Exercise on crystals of space group Amm2: band gaps

Using GPAW 26.7.0 at the PBE+D3(BJ) level, we computed the band gaps of 13 crystals of space group Amm2. The table collects these results. The structures used here were not relaxed with the same method: they had been relaxed with PBE beforehand. Mind that the mean atomic mass was not calculated in the same sense as the other columns: it is fixed by the chemical formula.

| crystal | mean atomic mass (u) | band gap (eV) |
|---|---|---|
| ZnBe3O4 | 19.55 | 3.54 |
| Cd2SeSO8 | 38.65 | 2.11 |
| KNa2S3 | 30.21 | 1.08 |
| AlIn3P4 | 61.92 | 0.93 |
| Cd4SeS3 | 78.10 | 0.80 |
| Al3InSb4 | 85.35 | 0.68 |
| In4AsP3 | 78.39 | 0.15 |
| InAu2 | 169.59 | 0.00 |
| AlIn3As4 | 83.89 | 0.00 |
| InAg2 | 110.19 | 0.00 |
| AlIn3Sb4 | 107.31 | 0.00 |
| Hg4SeS3 | 122.19 | 0.00 |
| In3BiAs3P | 101.15 | 0.00 |

Among the crystals that contain indium, 8 in number, the band gap averages 0.22 eV. The other crystals average 1.51 eV. Crystals with a larger band gap mostly have a lower mean atomic mass, although this is a tendency rather than a strict rule. Compare Cd2SeSO8 with KNa2S3. Although Cd2SeSO8 has the larger band gap of the two (2.11 eV against 1.08 eV), its mean atomic mass of 38.65 u is higher than the 30.21 u of KNa2S3.